## Calculated mean nearest-neighbour distance and surface energy of films that contain indium

The mean nearest-neighbour distance and surface energy of 10 films that contain indium were computed with PET-OMAD-S. UPET was used for all runs, and the table shows the results.

```
crystal         crystal structure   film  mean nearest-neighbour distance (Å)  surface energy (J/m²)
InTe(001)               rock salt  9.2 Å                                 3.03                   0.23
InAgS2(110)                 I-42d  4.1 Å                                 2.42                   0.34
InCuSe2(110)                I-42d  6.2 Å                                 2.40                   0.35
InSb(11-20)              wurtzite  7.0 Å                                 2.80                   0.39
In2SbAs(11-20)                R3m  6.7 Å                                 2.68                   0.46
GaIn2Sb3(010)                Imm2  6.8 Å                                 2.73                   0.46
In3As2N(100)                 Imm2  4.0 Å                                 2.25                   0.48
AlInSbP(11-20)                R3m  6.3 Å                                 2.49                   0.50
YSc2InN4(100)              I4/mmm  9.3 Å                                 2.22                   0.99
Al3InN4(010)                   Cm  4.8 Å                                 1.86                   1.99
```

Al3InN4(010) has the highest surface energy in the table, 1.99 J/m². InTe(001) has the lowest, 0.23 J/m². The surface energy and the mean nearest-neighbour distance tend to move in opposite directions. A higher surface energy usually comes with a smaller mean nearest-neighbour distance. Compare GaIn2Sb3(010) with InAgS2(110). The surface energy is 0.46 J/m² for GaIn2Sb3(010) and 0.34 J/m² for InAgS2(110). The mean nearest-neighbour distance is 2.73 Å for GaIn2Sb3(010) and 2.42 Å for InAgS2(110), so it is larger for the crystal with the higher surface energy. Likewise, In2SbAs(11-20) and InCuSe2(110) run against the tendency. For In2SbAs(11-20), the surface energy is 0.46 J/m² and the mean nearest-neighbour distance is 2.68 Å. For InCuSe2(110), the values are 0.35 J/m² and 2.40 Å. So In2SbAs(11-20) has the higher surface energy but the larger mean nearest-neighbour distance. The mean surface energy is 1.15 J/m² for the 3 crystals that contain nitrogen, and 0.39 J/m² for the others.